For 16 crystals of three elements, mean nearest-neighbour distance and formation energy were calculated with PET-OMat-S+D3(BJ) using UPET 0.3.1. The results are given below. The column for mean atomic mass is derived from the composition alone.

```
crystal      structure  mean nearest-neighbour distance (Å)  formation energy (eV/atom)  mean atomic mass (u)
CaPb3I8          P-3m1                               3.1747                     -1.1972                   140
GaInSb2           P3m1                               2.7083                     -0.0348                   107
Sn3Se4S2         P-3m1                               2.6760                     -0.4255                    82
Sn2Se3S         P2_1/m                               2.6578                     -0.4156                    84
Sn4Se5S3            Cm                               2.6481                     -0.4354                    80
WTeSe               Pm                               2.5980                     -0.3019                   130
NbFeSb    half-Heusler                               2.5537                     -0.3750                    90
Al3InAs4         I-42m                               2.4753                     -0.3456                    62
GaInS2           P-6m2                               2.4442                     -0.6385                    62
W2SeS3          Pmn2_1                               2.4270                     -0.8535                    90
Ga5CuSe8         P-42m                               2.4159                     -0.5308                    75
Zn2SeS             R3m                               2.3597                     -0.7537                    60
GeSn5C4            I-4                               2.2410                      0.6796                    71
AlIn5N6          P-6m2                               2.0320                      0.3380                    57
GaInN2             R3m                               2.0026                     -0.2577                    53
V3In3N8            P-6                               1.8562                     -0.2362                    44
```

In general, where the mean nearest-neighbour distance is larger, the mean atomic mass is higher too. The tendency does not hold for Sn4Se5S3 compared with W2SeS3. Although the mean nearest-neighbour distance of Sn4Se5S3 is larger (2.6481 Å against 2.4270 Å), its mean atomic mass, 80 u, is lower than the 90 u of W2SeS3.

The comparison of Sn3Se4S2 with WTeSe gives a further deviation. Although the mean nearest-neighbour distance of Sn3Se4S2 is larger (2.6760 Å against 2.5980 Å), the mean atomic mass of Sn3Se4S2 is lower (82 u against 130 u). Sn4Se5S3 and WTeSe have nearly the same mean nearest-neighbour distance (2.6481 Å and 2.5980 Å) but clearly different mean atomic masses (80 u and 130 u).